Results for films with (110) faces: net spin moment per atom and work function

Here are the net spin moment per atom and work function of 9 films with (110) faces. None of these values is taken from experiment: each comes from my own PBE calculation in VASP 6.6.1.

```
crystal         crystal structure                     film  net moment per atom (μB)  work function (eV)
Fe2CoCu(110)                 Pmmm                    8.3 Å                     1.741               4.803
AlFe3(110)                      –   8 Å, Fe at the surface                     1.679               4.705
AlFe2Co3(110)              P4/mmm                    4.0 Å                     1.567               4.720
Fe2Ni3(110)                I4/mmm                    7.1 Å                     1.492               4.597
FeRu(110)               CsCl type                    4.2 Å                     1.361               4.746
Co3Ni2Si5(110)                  –  10 Å, Ni at the surface                     0.166               4.754
Li2TiAg3(110)                   –  13 Å, Ti at the surface                     0.105               4.030
TiCo2Sn(110)              Heusler                    4.3 Å                     0.027               4.093
Ti5Al3Si2(110)                  –  10 Å, Si at the surface                     0.003               3.671
```

Among these crystals, the work function of Fe2CoCu(110) is largest, at 4.803 eV, while that of Ti5Al3Si2(110) is smallest, at 3.671 eV. Crystals with a larger work function mostly have a larger net spin moment per atom as well.

Not every pair follows this. For Co3Ni2Si5(110) the work function is 4.754 eV and for AlFe3(110) it is 4.705 eV, so Co3Ni2Si5(110) has the larger work function, yet the net spin moment per atom of Co3Ni2Si5(110), 0.166 μB, is smaller than that of AlFe3(110), 1.679 μB. Split into two groups, the table gives a mean work function of 3.931 eV for the 3 crystals that contain titanium and 4.721 eV for all others. The work function is nearly the same for FeRu(110) and Co3Ni2Si5(110) (4.746 eV and 4.754 eV), yet their net spin moments per atom differ clearly: 1.361 μB and 0.166 μB.